The 7 crystals that contain gallium in the table below are compared by their formation energy, density and minimum direct gap. Every entry is a calculated value, obtained with PBEsol as implemented in VASP.

| crystal | structure | formation energy (eV/atom) | density (g/cm³) | minimum direct gap (eV) |
|---|---|---|---|---|
| GaInS3 | Cc | −0.605 | 3.9 | 1.2 |
| GaIn5P6 | P-4m2 | −0.222 | 4.7 | 0.6 |
| ScAl3Ga4N8 | Pm | −1.062 | 4.7 | 2.7 |
| Ga3PO7 | R3m | −2.098 | 4.8 | 3.4 |
| Sc4GaN5 | R-3m | −1.695 | 4.9 | 1.3 |
| AlGaIn2As4 | I-4 | −0.281 | 5.1 | 0.4 |
| AlGaO3 | Imma | −2.438 | 5.3 | 2.0 |

Among these crystals, Ga3PO7 has the largest minimum direct gap, at 3.4 eV, and AlGaIn2As4 the smallest, at 0.4 eV. Crystals with a higher formation energy tend, on the whole, to have a smaller minimum direct gap. The tendency does not hold everywhere. For GaIn5P6, the formation energy is −0.222 eV/atom, above the −0.281 eV/atom of AlGaIn2As4, but the minimum direct gap of GaIn5P6, 0.6 eV, is larger than that of AlGaIn2As4, 0.4 eV.